For 12 crystals of three elements, the table reports band gap and density as obtained from calculations with r2SCAN+D3(BJ). These calculations were carried out in VASP.

<table>
<tr><th>crystal</th><th>band gap (eV)</th><th>density (g/cm³)</th></tr>
<tr><td>Li3AgBr4 (Pm-3m)</td><td>1.8</td><td>4.3</td></tr>
<tr><td>InSiTe3 (P-31m)</td><td>0.7</td><td>5.6</td></tr>
<tr><td>SiSnS4 (P3m1)</td><td>1.2</td><td>3.7</td></tr>
<tr><td>TaMo3Se8 (P-6m2)</td><td>0.0</td><td>7.3</td></tr>
<tr><td>SnBiBr (P3m1)</td><td>0.0</td><td>6.7</td></tr>
<tr><td>ReWS4 (C2/m)</td><td>0.0</td><td>7.7</td></tr>
<tr><td>BiSbI6 (P312)</td><td>2.2</td><td>5.3</td></tr>
<tr><td>Li2TeO3 (Cmm2)</td><td>2.8</td><td>3.7</td></tr>
<tr><td>AlB7Sb8 (Pmm2)</td><td>0.2</td><td>4.6</td></tr>
<tr><td>AlB2Sb3 (P-3m1)</td><td>0.0</td><td>5.5</td></tr>
<tr><td>SiSeS (Ima2)</td><td>2.6</td><td>2.9</td></tr>
<tr><td>WSeS (Pm)</td><td>1.0</td><td>8.5</td></tr>
</table>

Crystals with a higher density tend to have a smaller band gap. A counterexample is found in WSeS and AlB2Sb3. With 8.5 g/cm³ against 5.5 g/cm³, WSeS has the higher density. With 1.0 eV against 0.0 eV, its band gap is still larger than that of AlB2Sb3.